## Formation energy, lattice parameter a and Fermi velocity of crystals of the Cu3Au type

Each row is one of 8 crystals of the Cu3Au type, with its calculated formation energy, lattice parameter a and Fermi velocity. The method was revPBE, and the program was GPAW.

```
crystal  formation energy (eV/atom)   a (Å)  mean Fermi velocity (×10⁵ m/s)
Ti3Sn                        -0.250  4.1916                            1.80
TiNi3                        -0.458  3.6312                            2.47
VPt3                         -0.437  3.9358                            2.49
GaFe3                        -0.131  3.6936                            2.79
Pt3Sn                        -0.365  4.0750                            2.96
Fe3Pt                        -0.090  3.7714                            3.04
FePt3                        -0.209  3.9292                            3.23
VIr3                         -0.476  3.8441                            4.54
```

No clear link between lattice parameter a and Fermi velocity appears here. At the top for Fermi velocity stands VIr3, with 4.54 ×10⁵ m/s. At the bottom stands Ti3Sn, with 1.80 ×10⁵ m/s.